## Results for films that contain selenium: minimum direct gap, electron affinity and ionisation energy

Calculations with HSEsol, carried out in VASP, provide the minimum direct gap, electron affinity and ionisation energy of the 11 films that contain selenium listed below. Prior to these calculations, all structures were relaxed with PBEsol.

| crystal | crystal structure | film | minimum direct gap (eV) | electron affinity (eV) | ionisation energy (eV) |
|---|---|---|---|---|---|
| Pb3SeS2(010) | Immm | 6.0 Å | 2.0 | 2.85 | 4.8 |
| CdPbTeSe(11-20) | P3m1 | 4.6 Å | 2.8 | 3.13 | 5.6 |
| Zn2TeSe(11-20) | P3m1 | 10.3 Å | 2.5 | 3.40 | 5.9 |
| Sc2BiSeBrO3(101) | – | 7 Å, Se at the surface | 3.9 | 3.42 | 6.9 |
| Sb2TeSeS(010) | P2_1/m | 4.1 Å | 2.4 | 3.50 | 5.8 |
| Y6Sc3Al3Se4O14(11-20) | – | 8 Å, Se at the surface | 3.8 | 3.73 | 7.4 |
| Ge2SeS(010) | Cm | 3.8 Å | 2.1 | 3.80 | 5.4 |
| Pb2SeS(100) | Pmn2_1 | 6.4 Å | 1.4 | 3.89 | 4.8 |
| Ge2SnSe3(010) | Cm | 6.0 Å | 1.0 | 3.89 | 4.9 |
| CdHgTeSe(11-20) | R3m | 6.7 Å | 1.8 | 3.93 | 5.7 |
| Sb4Te3Se3(010) | C2/m | 8.3 Å | 1.3 | 4.08 | 5.2 |

A tendency is apparent: where the minimum direct gap is larger, the electron affinity is usually smaller. One exception is Y6Sc3Al3Se4O14(11-20), compared with Pb3SeS2(010). Although the minimum direct gap of Y6Sc3Al3Se4O14(11-20) is larger (3.8 eV against 2.0 eV), its electron affinity (3.73 eV) is larger than that of Pb3SeS2(010) (2.85 eV). The largest electron affinity in the table belongs to Sb4Te3Se3(010) (4.08 eV). The smallest belongs to Pb3SeS2(010) (2.85 eV). For the 3 crystals in the table that contain lead, the mean electron affinity amounts to 3.29 eV. The remaining crystals average 3.72 eV.